## Films that contain arsenic and their mean nearest-neighbour distance and surface energy

This table gives mean nearest-neighbour distance and surface energy for 16 films that contain arsenic. The values are not measured. They were calculated with PET-OMAD-S, using UPET.

```
crystal            crystal structure    film  mean nearest-neighbour distance (Å)  surface energy (J/m²)
AlBAsN(11-20)                    R3m   6.5 Å                                 1.72                    1.2
AlGa2As3(010)                   Imm2  12.2 Å                                 2.44                    0.6
TiAsTe(100)                     Immm   7.1 Å                                 2.60                    1.1
YAs(001)                   rock salt  14.6 Å                                 2.84                    0.8
Ga2AsP(11-20)                    R3m   8.0 Å                                 2.36                    0.7
Ga5AsP2N2(11-20)                 R3m   7.2 Å                                 2.09                    0.5
CdAs(010)                       Pbca  11.7 Å                                 2.55                    0.5
SrPtAs(11-20)               P6_3/mmc   6.5 Å                                 2.66                    1.0
In5As3N2(11-20)                  R3m   7.9 Å                                 2.32                    0.3
AlIn2Sb2As(11-20)               P3m1   4.5 Å                                 2.61                    0.4
GaInAs2(010)                      Cm   4.1 Å                                 2.47                    0.5
Ga3In2As5(11-20)                 R3m   4.1 Å                                 2.45                    0.5
BiAs(100)                       C2/m  10.8 Å                                 2.69                    0.2
AlGa3AsP3(010)                    Cm   5.9 Å                                 2.35                    0.9
GaInAsN(11-20)                  P3m1   7.6 Å                                 2.08                    0.5
Hg2AsI(11-20)                    R3m   6.7 Å                                 2.59                    0.1
```

There is no clear trend linking the mean nearest-neighbour distance to the surface energy in this set of crystals. The mean nearest-neighbour distance of TiAsTe(100) is 2.60 Å and that of Hg2AsI(11-20) is 2.59 Å, almost the same. Their surface energies, 1.1 J/m² and 0.1 J/m², differ clearly. Among these crystals, the mean nearest-neighbour distance ranges from 1.72 Å for AlBAsN(11-20) to 2.84 Å for YAs(001).